We ran PBE in GPAW on 19 crystals of space group P3. What came out is the band gap and formation energy you see in the table.

```
crystal         band gap (eV)  formation energy (eV/atom)
Hf3W2MoN6               0.000                     -0.9790
Ge7Sn5                  0.000                      0.0629
Si2GeSnO8               2.790                     -2.0383
SiGeSn2O8               2.558                     -1.6957
GeSn3O8                 2.075                     -1.3453
Ta3Nb2VN6               0.000                     -1.1364
HfSiGe2O8               3.591                     -2.2299
Ta3NbCr2C6              0.000                      0.0185
Ta3VCr2C6               0.000                      0.0539
SiGe2PbO8               1.721                     -1.5390
Ta3NbV2N6               0.000                     -1.0885
Si5GeSnC5               1.764                      0.1226
Pd6SiGe2                0.000                     -0.5717
ZrSiGe2O8               3.628                     -2.2406
SiGe2SnO8               2.967                     -1.7498
Ge7Pb5                  0.000                      0.2427
Si5SnPbC5               1.089                      0.3546
TiSi2CO8                3.716                     -2.3037
Ba3Zn3AsPTeO14          2.619                     -2.0103
```

Which crystal has the highest formation energy? That's Si5SnPbC5, at 0.3546 eV/atom. The lowest belongs to TiSi2CO8, at -2.3037 eV/atom. The formation energy and the band gap mostly pull in opposite directions. The crystals with the higher formation energy tend to have the smaller band gap.

But look at Si5GeSnC5 and Ta3Nb2VN6. Si5GeSnC5 has the higher formation energy, 0.1226 eV/atom against -1.1364 eV/atom. Yet its band gap is larger: 1.764 eV against 0.000 eV. One more case is Si5SnPbC5 against Hf3W2MoN6. The formation energy goes 0.3546 eV/atom for Si5SnPbC5 and -0.9790 eV/atom for Hf3W2MoN6. The band gap goes 1.089 eV for Si5SnPbC5 and 0.000 eV for Hf3W2MoN6. So Si5SnPbC5 has the higher formation energy, but its band gap is larger. Now group them. Crystals that contain oxygen: 9 of them, mean formation energy -1.9058 eV/atom. All the others: mean formation energy -0.2920 eV/atom.

A caveat. Not all of these crystals may be makeable. This kind of calculation does not say. Some are known only on paper.